## Crystals of space group P4/nmm that contain oxygen: density and mean nearest-neighbour distance

The following table gives density and mean nearest-neighbour distance for 12 crystals of space group P4/nmm that contain oxygen. The values were obtained from MACE-MPA-0+D3(BJ) calculations performed with MACE 0.3.16. The mean atomic mass requires no calculation beyond the formula and is given for reference.

| crystal | mean atomic mass (u) | density (g/cm³) | mean nearest-neighbour distance (Å) |
|---|---|---|---|
| NbAsO5 | 35.4 | 4.358 | 1.7298 |
| MgZnSn2O4 | 48.9 | 5.533 | 2.0630 |
| YCuSO | 50.1 | 5.631 | 2.3090 |
| ZnSnO2 | 54.0 | 6.037 | 2.0722 |
| BaNaZrBiO6 | 55.7 | 6.212 | 2.2531 |
| LaCuSO | 62.6 | 6.384 | 2.3711 |
| LaCuSeO | 74.4 | 7.023 | 2.4347 |
| LaCuTeO | 86.5 | 7.327 | 2.5101 |
| LuBiS2O | 92.8 | 7.490 | 2.4447 |
| LuIO | 106.0 | 8.046 | 2.5407 |
| BiIO | 117.3 | 8.119 | 2.6842 |
| PbO | 111.6 | 8.855 | 2.3451 |

The density ranges from 4.358 g/cm³ for NbAsO5 to 8.855 g/cm³ for PbO. In general, the mean atomic mass is higher where the density is higher, although the trend is not strict. The tendency does not hold for PbO compared with BiIO. Although the density of PbO is higher, 8.855 g/cm³ as opposed to 8.119 g/cm³, its mean atomic mass of 111.6 u is lower than the 117.3 u of BiIO. Density is the mean atomic mass divided by the volume per atom. For BiIO, the heavier atoms are outweighed by a larger volume per atom, 23.99 Å³ compared with 20.93 Å³ for PbO, and BiIO is therefore the less dense crystal.